Notes on crystals that contain oxygen: minimum direct gaps

This table gives the minimum direct gaps of 20 crystals that contain oxygen. The values are results of calculations with LDA in FLEUR. The structures used here come from an earlier relaxation with PBE+D3(BJ). The mean atomic mass depends only on the formula. It is therefore not an outcome of the calculations.

```
crystal           mean atomic mass (u)  minimum direct gap (eV)
MgSn3O4 (Amm2)                   55.55                    1.982
NiO2 (P6_3/mmc)                  30.23                    1.034
SrZrBr2O2 (P4mm)                 61.77                    2.062
BaGeCO (P3m1)                    59.49                    1.001
MgGeO3 (P4mm)                    28.99                    2.316
PtSO (R3m)                       81.05                    1.232
TiCdCl2O2 (Pmm2)                 43.86                    2.088
PtO2 (CdI2 type)                 75.69                    1.845
MgSnO2 (P4mm)                    43.75                    1.887
As2IBrO2 (P4mm)                  64.77                    1.133
ZnO (P6_3/mmc)                   40.69                    0.634
WMoO4 (P-6m2)                    57.30                    1.267
Si2CO2 (I-4m2)                   20.04                    2.652
HfO2 (CdI2 type)                 70.16                    4.745
SnO (Pmn2_1)                     67.35                    1.861
AlBiO3 (R3m)                     56.79                    2.811
ScAlO3 (P3m1)                    23.99                    3.507
HfSnO4 (P-3m1)                   60.20                    2.268
SrO (P4/nmm)                     51.81                    3.037
SnO2 (P6_3mc)                    50.24                    1.504
```

Here the mean atomic mass does not follow the minimum direct gap in any clear way. Among these crystals, the minimum direct gap of HfO2 is largest, namely 4.745 eV. That of ZnO is smallest, namely 0.634 eV.